**Calculated basal-plane Drude plasma energy, maximum zone-centre phonon frequency without LO shift, volume per atom and minimum optical phonon frequency for crystals of space group R3m**

The table lists the basal-plane Drude plasma energy, maximum zone-centre phonon frequency without LO shift, volume per atom and minimum optical phonon frequency of 10 crystals of space group R3m, all calculated with PBEsol in VASP 6.6.1.

```json
[
  {"crystal": "TiNbAsC", "basal-plane Drude plasma energy (eV)": 3.21, "max. phonon at Γ, no LO shift (cm⁻¹)": 605.51, "volume per atom (Å³)": 13.6, "min. optical phonon at Γ (cm⁻¹)": 170.9},
  {"crystal": "MoSiC2", "basal-plane Drude plasma energy (eV)": 3.45, "max. phonon at Γ, no LO shift (cm⁻¹)": 778.08, "volume per atom (Å³)": 11.5, "min. optical phonon at Γ (cm⁻¹)": 135.2},
  {"crystal": "NbSiC2", "basal-plane Drude plasma energy (eV)": 3.83, "max. phonon at Γ, no LO shift (cm⁻¹)": 700.00, "volume per atom (Å³)": 12.1, "min. optical phonon at Γ (cm⁻¹)": 136.7},
  {"crystal": "TaSiC2", "basal-plane Drude plasma energy (eV)": 3.84, "max. phonon at Γ, no LO shift (cm⁻¹)": 718.94, "volume per atom (Å³)": 12.2, "min. optical phonon at Γ (cm⁻¹)": 137.3},
  {"crystal": "ZrNbMoC2", "basal-plane Drude plasma energy (eV)": 3.93, "max. phonon at Γ, no LO shift (cm⁻¹)": 632.94, "volume per atom (Å³)": 13.0, "min. optical phonon at Γ (cm⁻¹)": 130.4},
  {"crystal": "TiNbPC", "basal-plane Drude plasma energy (eV)": 3.93, "max. phonon at Γ, no LO shift (cm⁻¹)": 588.26, "volume per atom (Å³)": 12.9, "min. optical phonon at Γ (cm⁻¹)": 201.4},
  {"crystal": "RuWN", "basal-plane Drude plasma energy (eV)": 4.32, "max. phonon at Γ, no LO shift (cm⁻¹)": 540.15, "volume per atom (Å³)": 11.5, "min. optical phonon at Γ (cm⁻¹)": 146.8},
  {"crystal": "VWN", "basal-plane Drude plasma energy (eV)": 4.53, "max. phonon at Γ, no LO shift (cm⁻¹)": 643.92, "volume per atom (Å³)": 11.1, "min. optical phonon at Γ (cm⁻¹)": 139.0},
  {"crystal": "TiCrCN", "basal-plane Drude plasma energy (eV)": 4.62, "max. phonon at Γ, no LO shift (cm⁻¹)": 695.31, "volume per atom (Å³)": 9.0, "min. optical phonon at Γ (cm⁻¹)": 187.8},
  {"crystal": "TaVMoC2", "basal-plane Drude plasma energy (eV)": 5.22, "max. phonon at Γ, no LO shift (cm⁻¹)": 675.22, "volume per atom (Å³)": 11.3, "min. optical phonon at Γ (cm⁻¹)": 113.0}
]
```

Crystals with a higher basal-plane Drude plasma energy tend to have a smaller volume per atom. ZrNbMoC2 and MoSiC2 provide a counterexample. The basal-plane Drude plasma energy of ZrNbMoC2 is higher (3.93 eV against 3.45 eV), but the volume per atom of ZrNbMoC2 is larger (13.0 Å³ against 11.5 Å³). TiNbPC and NbSiC2 likewise break the trend: TiNbPC has the higher basal-plane Drude plasma energy (3.93 eV against 3.83 eV), yet its volume per atom of 12.9 Å³ is larger than the 12.1 Å³ found for NbSiC2. If we separate the 4 crystals that contain niobium from the rest, their mean basal-plane Drude plasma energy is 3.73 eV, compared with 4.33 eV for the rest. The basal-plane Drude plasma energy ranges from 3.21 eV for TiNbAsC up to 5.22 eV for TaVMoC2.